# Crystals of space group P3m1: volume per atom and formation energy

This table gives calculated volume per atom and formation energy of 11 crystals of space group P3m1. The calculations were done with rev-vdW-DF2 in VASP.

```
crystal      volume per atom (Å³)  formation energy (eV/atom)
Zr2Si3Sn2C3                 16.51                      0.2629
GaInSbI                     36.61                     -0.1221
InB5PN5                      9.91                     -0.1775
AlGaIn2Te4                  33.56                     -0.3086
MgTiGe2Te5                  27.59                     -0.3671
Mo4Te5Se3                   23.40                     -0.3941
VMoSnSe6                    22.13                     -0.4080
ZrSn2Se4S2                  24.76                     -0.7344
Zr2MoSnS8                   21.21                     -1.1112
ZrTiVS6                     19.34                     -1.3452
Hf3Se2S4                    22.90                     -1.6008
```

Across these crystals, the formation energy varies without a clear dependence on the volume per atom. Splitting the table by whether the crystals contain tellurium gives a mean volume per atom of 28.18 Å³ for those 3 and 21.67 Å³ for the others. GaInSbI has the largest volume per atom in the table (36.61 Å³), and InB5PN5 has the smallest volume per atom (9.91 Å³).